### Effective electron mass, net spin moment per atom and effective hole mass of crystals that contain oxygen: calculated values

Listed below are 8 crystals that contain oxygen with their effective electron mass, net spin moment per atom and effective hole mass, calculated in CP2K at the PBE level. The mean atomic mass is taken from the formula, not calculated.

| crystal | structure | mean atomic mass (u) | electron mass (mₑ) | net moment per atom (μB) | hole mass (mₑ) |
|---|---|---|---|---|---|
| La2FeBiO6 | R-3 | 64 | 0.9 | 0.500 | 0.910 |
| LaFe2BiO6 | R3 | 56 | 2.3 | 0.000 | 3.484 |
| LaSc2FeO6 | R32 | 38 | 1.6 | 0.500 | 1.233 |
| Na2CrInO4 | C2/m | 35 | 0.4 | 0.375 | 3.347 |
| LaAl2FeO6 | R32 | 34 | 1.6 | 0.500 | 1.325 |
| ScFeO3 | R32 | 30 | 4.3 | 1.000 | 1.606 |
| NaCrO2 | C2/m | 27 | 1.1 | 0.000 | 2.606 |
| Sc2TiAlO6 | R32 | 26 | 1.7 | 0.100 | 3.934 |

Ordering the crystals by net spin moment per atom shows that the effective hole mass is generally smaller where the net spin moment per atom is larger. The tendency does not hold for ScFeO3 compared with La2FeBiO6. Although the net spin moment per atom of ScFeO3 is larger, at 1.000 μB against 0.500 μB, its effective hole mass of 1.606 mₑ is larger than the 0.910 mₑ of La2FeBiO6.